### Crystals that contain germanium and their effective electron mass, band gap and effective hole mass

For 9 crystals that contain germanium I have computed the effective electron mass, band gap and effective hole mass with r2SCAN, using GPAW 26.7.0. The results are collected in the table below. The geometries come from an earlier relaxation with PBE.

<table>
<tr><th>crystal</th><th>electron mass (mₑ)</th><th>band gap (eV)</th><th>hole mass (mₑ)</th></tr>
<tr><td>Si7Ge3 (Cm)</td><td>0.26</td><td>0.63</td><td>0.179</td></tr>
<tr><td>Si2Ge3SnN8 (Pm)</td><td>0.30</td><td>2.51</td><td>1.531</td></tr>
<tr><td>Ge2N2O (Cmc2_1)</td><td>0.31</td><td>3.09</td><td>1.470</td></tr>
<tr><td>SiGeO4 (I4_1md)</td><td>0.34</td><td>3.38</td><td>1.323</td></tr>
<tr><td>Mg2GeO4 (P-3m1)</td><td>0.39</td><td>4.02</td><td>4.696</td></tr>
<tr><td>Li2ZnSiGeO6 (P2)</td><td>0.49</td><td>3.96</td><td>2.914</td></tr>
<tr><td>Si2GeSnO8 (P1)</td><td>0.67</td><td>3.58</td><td>2.371</td></tr>
<tr><td>GeCO4 (C2)</td><td>0.69</td><td>4.52</td><td>3.891</td></tr>
<tr><td>Mg2WGeO6 (R3)</td><td>4.29</td><td>2.08</td><td>1.664</td></tr>
</table>

I find that effective electron mass and effective hole mass tend to rise together: where the effective electron mass is larger, the effective hole mass is usually larger as well. I note an exception in Mg2WGeO6 and Mg2GeO4. Although Mg2WGeO6 has a larger effective electron mass (4.29 mₑ) than Mg2GeO4 (0.39 mₑ), its effective hole mass of 1.664 mₑ is smaller than the 4.696 mₑ found for Mg2GeO4.

Some of these crystals exist only on paper, and calculations of this kind cannot settle whether all of them can be made.